### Calculated transverse speed of sound and maximum zone-centre phonon frequency without LO shift for crystals that contain nitrogen

The table below lists transverse speed of sound and maximum zone-centre phonon frequency without LO shift for 8 crystals that contain nitrogen, all calculated with PET-MAD-S 1.6+D3(BJ) in UPET.

```
crystal     structure  transverse speed of sound (km/s)  max. phonon at Γ, no LO shift (cm⁻¹)
Si4GePbN8       F-43m                              4.97                                1019.5
Si3Ge3N8           R3                              5.28                                 927.4
Mg2GeSnN4          Pc                              4.00                                 739.7
Y2Sc3In2N7       Imm2                              4.42                                 647.4
AlGa4N5           R3m                              4.53                                 793.8
MgGeN2           R-3m                              5.40                                 744.6
Al4GaN5           R3m                              5.73                                 857.0
YInN2             R3m                              2.52                                 571.5
```

By and large, the maximum zone-centre phonon frequency without LO shift is higher for crystals whose transverse speed of sound is higher. MgGeN2 goes against this: its transverse speed of sound is higher than that of Si4GePbN8 (5.40 km/s against 4.97 km/s), yet its maximum zone-centre phonon frequency without LO shift is lower, 744.6 cm⁻¹ against 1019.5 cm⁻¹. For YInN2 the transverse speed of sound is 2.52 km/s, the lowest in the set, whereas Al4GaN5 reaches 5.73 km/s, the highest.